Gap between filled and empty levels and maximum atomic spin moment across point defects in crystals that contain selenium

We collect here the gap between filled and empty levels and maximum atomic spin moment of 11 point defects in crystals that contain selenium. PBEsol calculations in CP2K provide every value. The structures we use had previously been relaxed with a different method, r2SCAN.

```
crystal      crystal structure                                      defect  gap between filled and empty levels (eV)  max. spin moment of an atom (μB)
Zn4CdTeSe4                 R3m  Se vacancy (site 1 of 4), cell of 29 atoms                                      0.00                               0.0
TaCu3Se4                 P-43m         Cu-on-Ta antisite, cell of 32 atoms                                      0.00                               0.3
PbSe                 rock salt           Pb interstitial, cell of 33 atoms                                      0.00                               0.0
ZrHfSe4                      –         Zr vacancy, sheet, cell of 23 atoms                                      0.00                               0.4
Ga2BiSe4                P4/nnc                Bi vacancy, cell of 27 atoms                                      0.00                               0.2
MgSe                  wurtzite                  Na-doped, cell of 36 atoms                                      0.00                               0.2
ZrPtSe2S2                    –                              12.5% I, sheet                                      0.12                               0.4
CuBSe2                   I-42d                   I-doped, cell of 32 atoms                                      0.23                               0.4
SrGa2Te2Se2               Cccm                  Sb-doped, cell of 28 atoms                                      0.25                               0.7
CaSeO4                  I4_1/a                Se vacancy, cell of 23 atoms                                      0.25                               0.6
Al2CdSe4                   I-4  Al vacancy (site 1 of 2), cell of 34 atoms                                      0.35                               0.5
```

Crystals with a larger maximum atomic spin moment tend to have a larger gap between filled and empty levels as well. Sb-doped SrGa2Te2Se2 and the Al vacancy in Al2CdSe4 run against this trend: Sb-doped SrGa2Te2Se2 has the larger maximum atomic spin moment (0.7 μB against 0.5 μB), yet its gap between filled and empty levels is smaller, 0.25 eV against 0.35 eV.